# Summary of minimum direct gaps for crystals that contain indium

Using Quantum ESPRESSO 7.5 with PBE+D3(BJ), we calculated the minimum direct gaps of 9 crystals that contain indium. The table summarizes the values. The calculations were performed on crystal structures previously relaxed with PBE. Unlike the other columns, the mean atomic mass comes from the formula alone, not from the calculations.

\begin{tabular}{lrrr}
\hline
crystal & structure & minimum direct gap (eV) & mean atomic mass (u) \\
\hline
Al2GaInO6 & R3 & 3.14 & 33 \\
Al2GaInO6 & Cm & 2.17 & 33 \\
AlGaIn2O6 & Cm & 1.41 & 42 \\
AlGaIn2O6 & R3 & 2.11 & 42 \\
AlIn3O6 & R3 & 1.68 & 47 \\
Ga3InN4 & Pm & 0.84 & 48 \\
NaInGeS4 & P6\_3 & 1.19 & 48 \\
Ga2InN3 & Cm & 0.59 & 49 \\
GaInBi2O6 & P-6m2 & 1.92 & 70 \\
\hline
\end{tabular}

The largest minimum direct gap in the table belongs to Al2GaInO6 (R3) (3.14 eV), and the smallest belongs to Ga2InN3 (0.59 eV). In most cases, a higher mean atomic mass goes together with a smaller minimum direct gap. Comparing GaInBi2O6 with Ga3InN4 shows an exception. The mean atomic mass of GaInBi2O6 is higher (70 u against 48 u), while its minimum direct gap is larger (1.92 eV against 0.84 eV). Taking the 6 crystals that contain oxygen as one group, their mean minimum direct gap is 2.07 eV. The remaining crystals have a mean of 0.87 eV.